**Data for crystals of four elements: band gap, effective hole mass and effective electron mass**

For each of 10 crystals of four elements, the table gives the band gap, effective hole mass and effective electron mass as calculated with PBE in CP2K 2026.2. Before the calculations reported here, each structure was relaxed using PBEsol.

| crystal | structure | band gap (eV) | hole mass (mₑ) | electron mass (mₑ) |
|---|---|---|---|---|
| Ti2SiSnO8 | Cmm2 | 1.6 | 1.9 | 1.54 |
| Na4TlBrCl4 | R-3m | 3.5 | 4.3 | 1.07 |
| TiWH2O6 | R3 | 1.9 | 1.0 | 0.75 |
| BaSrAg4O4 | I-4m2 | 1.7 | 0.6 | 0.65 |
| Sc3AlBN5 | Cm | 0.8 | 0.6 | 0.55 |
| GaTlTeSe | P4/mbm | 0.4 | 0.4 | 0.40 |
| ZrSiGe2O6 | Pmm2 | 1.7 | 0.6 | 0.38 |
| Al2Ga2GeO8 | C2/m | 3.0 | 3.4 | 0.34 |
| AlGaInP3 | P3m1 | 1.1 | 0.2 | 0.13 |
| GaIn4AsP4 | Cm | 0.4 | 0.1 | 0.04 |

The table shows a broad positive relation between effective electron mass and effective hole mass: a larger effective electron mass usually accompanies a larger effective hole mass. The trend does not hold for BaSrAg4O4 relative to Al2Ga2GeO8: effective electron mass 0.65 mₑ against 0.34 mₑ, effective hole mass 0.6 mₑ against 3.4 mₑ. The crystal with the larger effective electron mass thus has the smaller effective hole mass. No crystal in the table exceeds Ti2SiSnO8 in effective electron mass (1.54 mₑ), and none falls below GaIn4AsP4 (0.04 mₑ).